### Crystals of three elements: effective hole mass and effective electron mass

We ran AM05 in VASP 6.6.1 on 11 crystals of three elements. What came out is the effective hole mass and effective electron mass you see in the table. We didn't relax the structures in this step. They'd been relaxed with PBE before. Don't count the mean atomic mass as a result. It comes from the formula alone.

\begin{tabular}{lrrr}
\hline
crystal & hole mass (mₑ) & electron mass (mₑ) & mean atomic mass (u) \\
\hline
TaVO5 (Cm) & 2.2 & 3.408 & 44.6 \\
TiSiO4 (Cmmm) & 1.9 & 0.818 & 23.3 \\
ZrSn3S8 (R-3m) & 1.0 & 0.476 & 58.7 \\
Hf2Sn3O10 (Cmmm) & 1.7 & 0.322 & 58.2 \\
Ge2N2O (Cmc2\_1) & 1.5 & 0.320 & 37.9 \\
AlB5P6 (Cm) & 0.3 & 0.313 & 22.2 \\
Ge2Sn3O10 (Cmmm) & 1.5 & 0.172 & 44.1 \\
Pb3SeS2 (Imm2) & 0.2 & 0.152 & 127.4 \\
InAlN2 (P3m1) & 0.4 & 0.140 & 42.5 \\
Al4GaAs5 (Imm2) & 0.2 & 0.089 & 55.2 \\
AlIn4P5 (Imm2) & 0.2 & 0.075 & 64.1 \\
\hline
\end{tabular}

Now compare the effective electron mass with the effective hole mass. A larger effective electron mass mostly comes with a larger effective hole mass. The trend isn't perfect. Compare ZrSn3S8 with Ge2N2O. Effective electron mass: 0.476 mₑ and 0.320 mₑ. Effective hole mass: 1.0 mₑ and 1.5 mₑ. So ZrSn3S8 has the larger effective electron mass, but its effective hole mass is smaller.